Computed lattice parameters a: crystals with the zinc-blende structure

Unnamed-code calculations with PBE+D3(BJ) give the lattice parameters a listed here for 9 crystals with the zinc-blende structure. Mean atomic masses come from the formulas, not from the calculations.

\begin{tabular}{lrr}
\hline
crystal & mean atomic mass (u) & a (Å) \\
\hline
PbSe & 143.1 & 6.852 \\
HgTe & 164.1 & 6.547 \\
HgSe & 139.8 & 6.173 \\
NaCl & 29.2 & 6.143 \\
HgS & 116.3 & 5.915 \\
MgSe & 51.6 & 5.912 \\
CaO & 28.0 & 5.199 \\
BP & 20.9 & 4.507 \\
LiF & 13.0 & 4.302 \\
\hline
\end{tabular}

Crystals with a larger lattice parameter a mostly have a higher mean atomic mass as well. Compare PbSe and HgTe: the lattice parameter a is larger for PbSe (6.852 Å, against 6.547 Å), but the mean atomic mass is lower (143.1 u, against 164.1 u). 3 crystals here contain selenium. Their lattice parameter a averages 6.312 Å, against 5.435 Å for the others. Replacing one element by the next in its group raises the lattice parameter a at each step: HgS 5.915 Å, HgSe 6.173 Å, HgTe 6.547 Å. HgSe and NaCl have nearly the same lattice parameter a, 6.173 Å and 6.143 Å, but their mean atomic mass differs clearly: 139.8 u against 29.2 u.